Change in volume per atom and distance to the site's neighbours for point defects in crystals that contain titanium

For 10 point defects in crystals that contain titanium I ran MACE-MPA-0 calculations in MACE. The table shows the resulting change in volume per atom and distance to the site's neighbours.

| crystal | crystal structure | defect | change in volume (%) | mean distance to neighbours (Å) |
|---|---|---|---|---|
| Hf2Ti3C2N3 | Cm | 16.7% Si | 3.38 | 2.403 |
| TiVSi2 | Pmmm | 25% W | 2.43 | 2.756 |
| TiWO5 | Pmn2_1 | 10% F | 2.06 | 2.042 |
| TiC | rock salt | Zr-doped, cell of 32 atoms | 2.05 | 2.240 |
| HfTi2VO8 | Cmm2 | Ga-doped, cell of 24 atoms | 1.56 | 2.019 |
| Ba2ZrTiO6 | Pmm2 | In-doped, cell of 40 atoms | 1.50 | 2.189 |
| TiTaSi2 | R-3m | 14.3% Zr | 1.30 | 2.640 |
| Ti3CrN4 | Pm-3m | W-doped, cell of 32 atoms | 1.26 | 2.174 |
| HfTi4N5 | I4/m | 16.7% Zr | 0.18 | 2.211 |
| HfTi3CN3 | R3m | Mo-doped, +4.5% biaxial strain in the (0001) plane, cell of 32 atoms | -0.09 | 2.238 |

As far as I can tell, the change in volume per atom doesn't follow the distance to the site's neighbours here, in either direction. The mean distance to the site's neighbours is 2.083 Å among the 3 crystals that contain oxygen, against 2.380 Å among those that don't.